Table of distance to the site's neighbours and substitution energy, point defects in crystals that contain oxygen

This table holds calculated distance to the site's neighbours and substitution energy for 12 point defects in crystals that contain oxygen. The method was PET-OMAD-S, and the program was UPET.

```
crystal    crystal structure                                                             defect  mean distance to neighbours (Å)  substitution energy (eV)
Li2PtOsO6                R-3                                         Nb-doped, cell of 40 atoms                            1.958                      −5.5
IrO2                P4_2/mnm                                         In-doped, cell of 24 atoms                            2.092                      −1.0
WO3                   P4/nmm  Ta-doped, −1% biaxial strain in the (001) plane, cell of 32 atoms                            1.915                      −0.8
LaAlO3                  R-3c                                         Sr-doped, cell of 40 atoms                            2.702                      −0.4
W3MoO12                 Pmm2                                         Nb-doped, cell of 32 atoms                            1.930                      −0.2
SiO2                P4_2/mnm                                         Hf-doped, cell of 24 atoms                            1.997                      −0.1
MgZnO2                  Ama2                                         Ga-doped, cell of 32 atoms                            1.887                       0.0
HgReO3      cubic perovskite                                         In-doped, cell of 40 atoms                            2.096                       0.0
BaTaO3      cubic perovskite                                         Sr-doped, cell of 40 atoms                            2.847                       0.1
GeO2                P4_2/mnm                                          P-doped, cell of 48 atoms                            1.750                       0.3
ZnO              zinc blende                                         In-doped, cell of 32 atoms                            2.088                       0.7
LiInMo3O8               P3m1                                         Bi-doped, cell of 26 atoms                            2.244                       5.4
```

Sorting by substitution energy does not sort the distance to the site's neighbours in any clear way. The substitution energy is highest for Bi-doped LiInMo3O8 and lowest for Nb-doped Li2PtOsO6. The two values are 5.4 eV and −5.5 eV.